GPAW 26.7.0 was used with HSE06@PBE for all entries. The table holds ionisation energy, band gap and electron affinity. It covers 17 films with (001) faces. The geometries were not relaxed in this step. They had been relaxed with r2SCAN before.

```
crystal      crystal structure                     film  ionisation energy (eV)  band gap (eV)  electron affinity (eV)
NaH(001)             rock salt                   16.8 Å                    4.92            4.1                    0.82
RbCl(001)            rock salt                   10.0 Å                    7.02            6.0                    1.03
AlN(001)             rock salt                   14.2 Å                    5.57            4.4                    1.13
BeO(001)              P4_2/mnm                   13.4 Å                    8.32            7.1                    1.19
BaTeO3(001)             P2_1/m                   20.3 Å                    5.96            3.8                    2.12
PbF2(001)             P4_12_12                   10.0 Å                    7.44            5.2                    2.19
HfO2(001)               P2_1/c                    5.2 Å                    8.35            6.1                    2.25
ZrO2(001)               P2_1/c                    5.2 Å                    8.29            5.8                    2.46
YN(001)              rock salt                   22.1 Å                    3.95            1.3                    2.64
InCl(001)                 Cmcm                    6.8 Å                    5.65            2.7                    2.96
Si3Sn(001)                Cmcm          6.0 Å, H-capped                    5.14            2.1                    3.07
CsI3(001)                 Pnma                    5.0 Å                    6.70            3.0                    3.68
RuSe2(001)                Pa-3                    6.0 Å                    5.44            1.3                    4.10
AgCl(001)                    –  11 Å, Ag at the surface                    6.72            2.6                    4.14
SnO2(001)                Fd-3m                    8.9 Å                    7.54            2.7                    4.88
GeO2(001)             P4_12_12                   10.8 Å                    9.39            4.1                    5.26
NaBiF6(001)              Fm-3m                   13.0 Å                   11.79            5.3                    6.53
```

The top value of the ionisation energy belongs to NaBiF6(001): 11.79 eV. The bottom value belongs to YN(001): 3.95 eV. The band gap tends to follow the ionisation energy. Crystals whose ionisation energy is higher mostly have a band gap that is larger. AgCl(001) and NaH(001) break this trend. AgCl(001) has the higher ionisation energy of the two, 6.72 eV against 4.92 eV. Yet its band gap is smaller: 2.6 eV against 4.1 eV. SnO2(001) and AlN(001) likewise go against the tendency. The ionisation energy of SnO2(001) is 7.54 eV, and that of AlN(001) is 5.57 eV. The higher ionisation energy belongs to SnO2(001). Even so, SnO2(001) has the smaller band gap. Its value is 2.7 eV, compared with 4.4 eV for AlN(001). Compare PbF2(001) with SnO2(001). The ionisation energy is almost equal, 7.44 eV against 7.54 eV. The band gap is not: 5.2 eV against 2.7 eV.